## Calculated values of distance to the site's neighbours and change in volume per atom across point defects in crystals that contain phosphorus

This table collects the calculated distance to the site's neighbours and change in volume per atom of 6 point defects in crystals that contain phosphorus. CP2K serves for all calculations, which use PBE+D4.

| crystal | crystal structure | defect | mean distance to neighbours (Å) | change in volume (%) |
|---|---|---|---|---|
| Ba2Ag2BiP | P-6m2 | 12.5% Cs | 3.6835 | 2.16 |
| AlIn2SbP2 | P3m1 | Te-doped, cell of 24 atoms | 2.8251 | 3.49 |
| AlInSbP | R3m | 25% S | 2.6080 | 1.76 |
| Ga2InAsP2 | P3m1 | S-doped, cell of 24 atoms | 2.5021 | 1.31 |
| LiAlPI | R3m | 14.3% Zn | 2.3674 | 0.80 |
| Ga2InP3 | Cm | 25% Zn | 2.3640 | -0.68 |

A larger distance to the site's neighbours mostly goes with a larger change in volume per atom in this set. Ba2Ag2BiP with 12.5% Cs and Te-doped AlIn2SbP2 illustrate a departure: the distance to the site's neighbours is 3.6835 Å for Ba2Ag2BiP with 12.5% Cs and 2.8251 Å for Te-doped AlIn2SbP2, but the change in volume per atom of Ba2Ag2BiP with 12.5% Cs (2.16 %) is smaller than that of Te-doped AlIn2SbP2 (3.49 %). Of all entries, Te-doped AlIn2SbP2 shows the largest change in volume per atom, at 3.49 %, while Ga2InP3 with 25% Zn shows the smallest change in volume per atom, at -0.68 %.